The table below lists the volume per atom, transverse speed of sound and elastic constant C13 of 18 crystals of space group R3m. I calculated all values with PBEsol in the unnamed code.

| crystal | volume per atom (Å³) | transverse speed of sound (km/s) | C13 (GPa) |
|---|---|---|---|
| Ge2SnN4 | 11.1 | 4.271 | 92.4 |
| TiWN | 11.9 | 2.786 | 205.5 |
| YSc3InN5 | 12.0 | 4.767 | 98.5 |
| TaSiC2 | 12.1 | 3.414 | 109.2 |
| TaNbMoC2 | 12.2 | 3.744 | 205.8 |
| GaMo2C | 12.9 | 3.706 | 165.0 |
| AlIn4N5 | 14.5 | 3.007 | 87.3 |
| HfTaC | 14.7 | 2.008 | 121.1 |
| Hf2CoCuGe2 | 16.5 | 2.797 | 93.2 |
| MgBe3SeS3 | 16.7 | 3.634 | 38.2 |
| Zn3BeSeS3 | 18.6 | 2.999 | 45.4 |
| Zn5TeSeS3 | 21.5 | 2.488 | 39.8 |
| Al2AsP | 21.6 | 3.720 | 42.2 |
| Al5As3P2 | 21.9 | 3.617 | 41.3 |
| GeSnSeS | 22.8 | 2.341 | 33.9 |
| ZnSnAsP | 23.6 | 2.518 | 28.9 |
| CdPb3Te2Se2 | 29.1 | 1.591 | 41.5 |
| Hg2TeSe | 31.6 | 1.308 | 32.0 |

Crystals with a larger volume per atom mostly have a lower elastic constant C13. The tendency does not hold for GaMo2C and Ge2SnN4: although the volume per atom of GaMo2C (12.9 Å³) is larger than that of Ge2SnN4 (11.1 Å³), the elastic constant C13 of GaMo2C (165.0 GPa) is higher than that of Ge2SnN4 (92.4 GPa).

The volume per atom is nearly the same for TiWN and TaSiC2 (11.9 Å³ and 12.1 Å³), yet their elastic constants C13 differ clearly: 205.5 GPa and 109.2 GPa. I find the largest volume per atom for Hg2TeSe (31.6 Å³) and the smallest for Ge2SnN4 (11.1 Å³). The mean volume per atom is 27.4 Å³ among the 3 crystals that contain tellurium and 16.2 Å³ among the others. These results say nothing about whether each crystal can be made. A few exist only on paper.